The table below holds 10 films that contain sodium. Its columns give the work function and maximum atomic spin moment. The values come from calculations with PBE in VASP.

\begin{tabular}{lrrrr}
\hline
crystal & crystal structure & film & work function (eV) & max. spin moment of an atom (μB) \\
\hline
NaTmO2(001) & I4\_1/amd & 7.7 Å & 3.816 & 1.781 \\
NaCr2S4(110) & P2/m & 11.9 Å & 4.910 & 2.760 \\
NaCrSe2(11-20) & R-3m & 3.8 Å & 4.072 & 2.989 \\
NaFeAs(100) & – & 8 Å, As at the surface & 3.231 & 2.016 \\
Na2CoRuO4(010) & C2/m & 6.1 Å & 3.426 & 2.530 \\
NaCr2CuSe4(11-20) & – & 8 Å, Cu at the surface & 5.002 & 3.078 \\
NaCrSeS(11-20) & R3m & 3.7 Å & 4.014 & 2.920 \\
Na2Ni2Au(100) & – & 7 Å, Ni at the surface & 3.527 & 0.755 \\
Na2CuO2(010) & Immm & 6.8 Å & 3.126 & 0.479 \\
NaLiFe2As2(100) & – & 8 Å, Na at the surface & 3.229 & 1.943 \\
\hline
\end{tabular}

A larger work function usually means a larger maximum atomic spin moment in this table. The link is a tendency, not an exact one. NaTmO2(001) and NaFeAs(100) do not fit the tendency. NaTmO2(001) has a larger work function (3.816 eV, against 3.231 eV for NaFeAs(100)). Its maximum atomic spin moment is smaller all the same (1.781 μB, against 2.016 μB).

The range of the work function runs from 3.126 eV for Na2CuO2(010) to 5.002 eV for NaCr2CuSe4(11-20). Consider the 4 crystals that contain chromium. Their work function averages 4.500 eV. For all other crystals, the average is 3.393 eV.